The following table gives distance to the site's neighbours, substitution energy and maximum gap near the Fermi level for 9 lithium-doped crystals. The values were obtained with PBEsol, as implemented in VASP 6.6.1.

```
crystal      crystal structure                      defect  mean distance to neighbours (Å)  substitution energy (eV)  max. gap near the Fermi level (eV)
MgZn2O3                   P3m1  Li-doped, cell of 36 atoms                             1.98                       3.3                                1.38
Mg2Cd3Te5                  R3m  Li-doped, cell of 30 atoms                             2.71                       0.9                                1.12
Cu2ZnSnS4                  I-4  Li-doped, cell of 32 atoms                             2.36                      −0.5                                0.30
SnPb3Te4                   R3m  Li-doped, cell of 32 atoms                             3.18                      −0.5                                0.51
Mg3Zn2O5                  C2/m  Li-doped, cell of 30 atoms                             2.16                       0.1                                3.01
MgZn5O6                     Cm  Li-doped, cell of 36 atoms                             1.98                       0.6                                1.32
MgCd4Te2Se3                 Cm  Li-doped, cell of 30 atoms                             2.58                      −0.2                                0.84
Na6S5O                      P3  Li-doped, cell of 36 atoms                             1.92                      −0.2                                0.98
Zn3P2S8                  P-4n2  Li-doped, cell of 26 atoms                             2.35                       0.1                                2.35
```

The maximum gap near the Fermi level ranges from 0.30 eV for Li-doped Cu2ZnSnS4 to 3.01 eV for Li-doped Mg3Zn2O5. As a tendency, the substitution energy is higher for the crystals with a larger maximum gap near the Fermi level. Li-doped Mg3Zn2O5 does not follow this tendency: its maximum gap near the Fermi level is larger than that of Li-doped Mg2Cd3Te5 (3.01 eV compared with 1.12 eV), yet its substitution energy is lower (0.1 eV compared with 0.9 eV). Averaged over the 5 crystals that contain zinc, the maximum gap near the Fermi level is 1.67 eV, compared with 0.86 eV for the rest.